### Crystals that contain copper: volume per atom and elastic constant C33

Below are the volume per atom and elastic constant C33 of 9 crystals that contain copper. They were calculated, not measured. The method was PBEsol, and the program was the unnamed code.

```
crystal   structure  volume per atom (Å³)  C33 (GPa)
CuPbAs     P4_2/mmc                25.786         54
KCuO         I4/mmm                19.262         63
ScInCu     P6_3/mmc                18.149        105
CaCu2S2      I4/mmm                16.128        156
ZnCuO2         P3m1                11.443        219
ZnGaCuIr      I-4m2                13.144        238
Ti2AlCu        P3m1                15.113        256
AlCuPt2       I-4m2                13.857        287
CuIr          P-3m1                13.017        396
```

In most pairs of crystals, the one with the larger volume per atom has the lower elastic constant C33. AlCuPt2 does not fit this pattern when set beside ZnCuO2. Its volume per atom is larger, 13.857 Å³ against 11.443 Å³. Its elastic constant C33 is higher, 287 GPa against 219 GPa. The volume per atom is almost equal for ZnGaCuIr and CuIr, at 13.144 Å³ and 13.017 Å³. The elastic constant C33 is not. It is 238 GPa for ZnGaCuIr and 396 GPa for CuIr.